Below, 18 crystals that contain antimony are listed together with their effective electron mass and shear modulus. All values were obtained from calculations with r2SCAN in VASP.

| crystal | structure | electron mass (mₑ) | shear modulus (GPa) |
|---|---|---|---|
| Rb2NbSbO6 | Fm-3m | 0.34 | 130.0 |
| Cs2NbSbO6 | Fm-3m | 0.32 | 121.0 |
| B2SbAs | R3m | 0.30 | 106.3 |
| Mg2TaSb3O12 | Cmm2 | 0.45 | 106.2 |
| BSb | zinc blende | 0.33 | 91.0 |
| AlB2Sb3 | Imm2 | 0.30 | 59.2 |
| ScPdSb | half-Heusler | 0.82 | 51.0 |
| Al4SbAs2P | Pmm2 | 0.29 | 43.0 |
| Al4SbAs3 | Pmm2 | 0.25 | 41.4 |
| Sr6BiSbN2 | Fm-3m | 0.22 | 40.9 |
| Al3Sb2As | Imm2 | 0.36 | 36.0 |
| Al4Sb3P | P-43m | 0.21 | 35.6 |
| Al4Sb3As | P-43m | 0.18 | 34.9 |
| GaAlSb2 | R3m | 0.05 | 32.6 |
| InAlSb2 | P-4m2 | 0.06 | 27.1 |
| AlGaIn2Sb4 | Pmm2 | 0.03 | 26.9 |
| AlIn2Sb3 | I-4m2 | 0.04 | 25.3 |
| MgGeSbAs | I2_12_12_1 | 0.08 | 24.6 |

Among the crystals listed, Rb2NbSbO6 has the highest shear modulus, at 130.0 GPa, and MgGeSbAs the lowest, at 24.6 GPa. A general tendency is observed for the shear modulus and the effective electron mass to rise together. An exception is formed by Cs2NbSbO6 and ScPdSb: Cs2NbSbO6 has the higher shear modulus (121.0 GPa against 51.0 GPa), yet its effective electron mass is smaller (0.32 mₑ against 0.82 mₑ). A similar exception is presented by B2SbAs in comparison with Al3Sb2As. Although a higher shear modulus is computed for B2SbAs (106.3 GPa, against 36.0 GPa for Al3Sb2As), an effective electron mass of 0.30 mₑ is obtained, which is smaller than the value of 0.36 mₑ for Al3Sb2As. Crystals that contain oxygen, 3 in number, average 119.1 GPa in shear modulus, while the remaining crystals average 45.1 GPa.